**Computed values of elastic constant C12, minimum optical phonon frequency, mean nearest-neighbour distance and elastic constant C13 for crystals that contain oxygen**

Listed in the table are the elastic constant C12, minimum optical phonon frequency, mean nearest-neighbour distance and elastic constant C13 of 9 crystals that contain oxygen, computed with MACE-MPA-0 using the MACE code.

<table>
<tr><th>crystal</th><th>C12 (GPa)</th><th>min. optical phonon at Γ (cm⁻¹)</th><th>mean nearest-neighbour distance (Å)</th><th>C13 (GPa)</th></tr>
<tr><td>RbKCu2O3 (R-3m)</td><td>59.1</td><td>−127</td><td>2.1683</td><td>−12</td></tr>
<tr><td>Lu2YSc3O9 (P3m1)</td><td>147.3</td><td>58</td><td>2.1806</td><td>108</td></tr>
<tr><td>Ba3CaAs2O (P4/mmm)</td><td>16.3</td><td>−103</td><td>2.7731</td><td>14</td></tr>
<tr><td>La4Hf3O12 (R-3)</td><td>133.3</td><td>64</td><td>2.1453</td><td>92</td></tr>
<tr><td>ScAl5Ag6O12 (P-31m)</td><td>87.1</td><td>63</td><td>2.0027</td><td>63</td></tr>
<tr><td>La2FeBiO6 (P-6m2)</td><td>114.8</td><td>39</td><td>2.1970</td><td>89</td></tr>
<tr><td>LaZn2SbO6 (R-3)</td><td>104.9</td><td>77</td><td>2.0591</td><td>83</td></tr>
<tr><td>Ca2TaFeO6 (P4/mmm)</td><td>97.2</td><td>−63</td><td>2.0996</td><td>89</td></tr>
<tr><td>Ti3SbO2 (P-3m1)</td><td>155.8</td><td>77</td><td>2.2458</td><td>150</td></tr>
</table>

If we separate out the 3 crystals that contain lanthanum, their minimum optical phonon frequency averages 60 cm⁻¹, against −16 cm⁻¹ for the others. The elastic constant C12 follows the minimum optical phonon frequency fairly well here. In most pairs of crystals, the one with the higher minimum optical phonon frequency also has the higher elastic constant C12. Not every pair follows this pattern. Compare LaZn2SbO6 and Lu2YSc3O9: LaZn2SbO6 has the higher minimum optical phonon frequency, 77 cm⁻¹ to 58 cm⁻¹, and still its elastic constant C12, 104.9 GPa, is lower than the 147.3 GPa of Lu2YSc3O9.

For newcomers to phonon tables: an imaginary frequency is listed as a negative number. If one appears, the structure cannot be stable in the form that was calculated.